So far I have finished 10 iron-doped crystals. The table shows their maximum atomic spin moment, substitution energy and density of states near the Fermi level, all calculated with PBEsol in the unnamed plane-wave code.

```
crystal	crystal structure	defect	max. spin moment of an atom (μB)	substitution energy (eV)	DOS within 0.4 eV of the Fermi level (states/eV per atom)
CoRh	Amm2	Fe-doped, −1.2% biaxial strain in the (10-10) plane, cell of 32 atoms	2.679	-0.061	1.3
ThRu2	I4_1/amd	Fe-doped, +1% biaxial strain in the (001) plane, cell of 24 atoms	2.171	0.119	1.1
TiAl6W	P4/mmm	Fe-doped, cell of 32 atoms	1.803	-0.260	0.3
TaAl3	I4/mmm	Fe-doped, cell of 36 atoms	2.609	0.985	0.3
TiAs	NiAs type	Fe-doped, −0.8% biaxial strain in the (0001) plane, cell of 36 atoms	2.074	2.067	0.8
Al6Cu5Ir	Pmmm	Fe-doped, cell of 24 atoms	0.299	-0.643	0.3
LiCo2	P6_3/mmc	Fe-doped, cell of 36 atoms	2.436	0.029	1.0
CuAsS	Pnma	Fe-doped, cell of 24 atoms	2.254	0.512	0.2
MnPd	CsCl type	Fe-doped, cell of 32 atoms	3.866	0.474	0.7
AlPt	P2_13	Fe-doped, cell of 32 atoms	1.763	1.985	0.3
```

The substitution energy ranges from −0.643 eV for Fe-doped Al6Cu5Ir to 2.067 eV for Fe-doped TiAs. Knowing the density of states near the Fermi level of a crystal here tells me little about its substitution energy.

All defects I consider are neutral. Their energies refer to atoms exchanged with the pure elements.